16 crystals that contain strontium. Columns: maximum zone-centre phonon frequency without LO shift and longitudinal speed of sound. Values calculated with PET-MAD-S 1.6, run in UPET 0.3.1.

```json
[
  {"crystal": "Sr2LuVO6", "structure": "P4/mmm", "max. phonon at Γ, no LO shift (cm⁻¹)": 786, "longitudinal speed of sound (km/s)": 6.28},
  {"crystal": "BaSrF4", "structure": "P4/mmm", "max. phonon at Γ, no LO shift (cm⁻¹)": 339, "longitudinal speed of sound (km/s)": 4.84},
  {"crystal": "Ra2SrP2O8", "structure": "R-3m", "max. phonon at Γ, no LO shift (cm⁻¹)": 1019, "longitudinal speed of sound (km/s)": 4.05},
  {"crystal": "SrLi4Se2Cl2", "structure": "P4/mmm", "max. phonon at Γ, no LO shift (cm⁻¹)": 472, "longitudinal speed of sound (km/s)": 3.90},
  {"crystal": "SrLi4Se2Br2", "structure": "P4/mmm", "max. phonon at Γ, no LO shift (cm⁻¹)": 444, "longitudinal speed of sound (km/s)": 3.65},
  {"crystal": "BaSrCl4", "structure": "P4/mmm", "max. phonon at Γ, no LO shift (cm⁻¹)": 206, "longitudinal speed of sound (km/s)": 4.02},
  {"crystal": "SrPd2AsP", "structure": "I4mm", "max. phonon at Γ, no LO shift (cm⁻¹)": 269, "longitudinal speed of sound (km/s)": 4.36},
  {"crystal": "Sr2AuP", "structure": "Heusler", "max. phonon at Γ, no LO shift (cm⁻¹)": 159, "longitudinal speed of sound (km/s)": 3.66},
  {"crystal": "SrHfBr2", "structure": "P-3m1", "max. phonon at Γ, no LO shift (cm⁻¹)": 132, "longitudinal speed of sound (km/s)": 3.23},
  {"crystal": "SrAl2GaSi", "structure": "P-3m1", "max. phonon at Γ, no LO shift (cm⁻¹)": 353, "longitudinal speed of sound (km/s)": 4.97},
  {"crystal": "SrZrAs2", "structure": "R-3m", "max. phonon at Γ, no LO shift (cm⁻¹)": 209, "longitudinal speed of sound (km/s)": 4.99},
  {"crystal": "SrHfBiSb", "structure": "R3m", "max. phonon at Γ, no LO shift (cm⁻¹)": 147, "longitudinal speed of sound (km/s)": 3.43},
  {"crystal": "SrLaBi", "structure": "I4/mmm", "max. phonon at Γ, no LO shift (cm⁻¹)": 118, "longitudinal speed of sound (km/s)": 3.08},
  {"crystal": "BaSrIn6", "structure": "Fm-3m", "max. phonon at Γ, no LO shift (cm⁻¹)": 137, "longitudinal speed of sound (km/s)": 3.04},
  {"crystal": "Sr2Ag2SbAs", "structure": "P-6m2", "max. phonon at Γ, no LO shift (cm⁻¹)": 177, "longitudinal speed of sound (km/s)": 3.81},
  {"crystal": "KSr2AsBr2", "structure": "P-6m2", "max. phonon at Γ, no LO shift (cm⁻¹)": 192, "longitudinal speed of sound (km/s)": 3.53}
]
```

Crystals with a higher maximum zone-centre phonon frequency without LO shift mostly have a higher longitudinal speed of sound as well. Counterexample: maximum zone-centre phonon frequency without LO shift of SrLi4Se2Cl2 is higher than that of SrZrAs2 (472 cm⁻¹, 209 cm⁻¹), yet the longitudinal speed of sound of SrLi4Se2Cl2 is lower (3.90 km/s, 4.99 km/s). SrLi4Se2Br2 and BaSrCl4 also go against the trend: SrLi4Se2Br2 has the higher maximum zone-centre phonon frequency without LO shift (444 cm⁻¹ vs. 206 cm⁻¹), but its longitudinal speed of sound is lower (3.65 km/s vs. 4.02 km/s). The highest longitudinal speed of sound belongs to Sr2LuVO6 (6.28 km/s) and the lowest to BaSrIn6 (3.04 km/s).

Whether every crystal listed here can be synthesized is not settled by calculations of this kind, and some are known only on paper.